Table of heat capacity at 300 K, mean nearest-neighbour distance and linear thermal expansion coefficient at 300 K for crystals of three elements

Calculations with PBEsol in VASP gave the heat capacity at 300 K, mean nearest-neighbour distance and linear thermal expansion coefficient at 300 K of the 9 crystals of three elements shown below.

```
crystal           isobaric heat capacity at 300 K (J/(K·mol of atoms))  mean nearest-neighbour distance (Å)  linear thermal expansion at 300 K (×10⁻⁶/K)
BaCaS2 (P4/mmm)                                                  24.57                                 3.02                                        18.46
ZnBe2Cu3 (P-3m1)                                                 22.66                                 2.34                                        15.05
Nb6SnPb (Pm-3)                                                   24.97                                 2.68                                         7.91
PbAs2O6 (P-31m)                                                  18.26                                 1.93                                         6.96
Ti4BeRu3 (Im-3m)                                                 22.61                                 2.62                                         6.93
RuAsS (P2_1/c)                                                   21.80                                 2.33                                         5.93
In2SbP (R3m)                                                     23.67                                 2.62                                         5.60
ZrTaC2 (R-3m)                                                    18.79                                 2.25                                         5.23
Al3AsP2 (P3m1)                                                   21.17                                 2.38                                         3.03
```

- No crystal in the table exceeds the mean nearest-neighbour distance of BaCaS2, which is 3.02 Å. None falls below that of PbAs2O6, which is 1.93 Å.
- Crystals with a higher heat capacity at 300 K tend to have a larger mean nearest-neighbour distance as well.
- ZnBe2Cu3 and Ti4BeRu3 depart from this. ZnBe2Cu3 has the higher heat capacity at 300 K (22.66 J/(K·mol of atoms) against 22.61 J/(K·mol of atoms)), yet its mean nearest-neighbour distance is smaller (2.34 Å against 2.62 Å).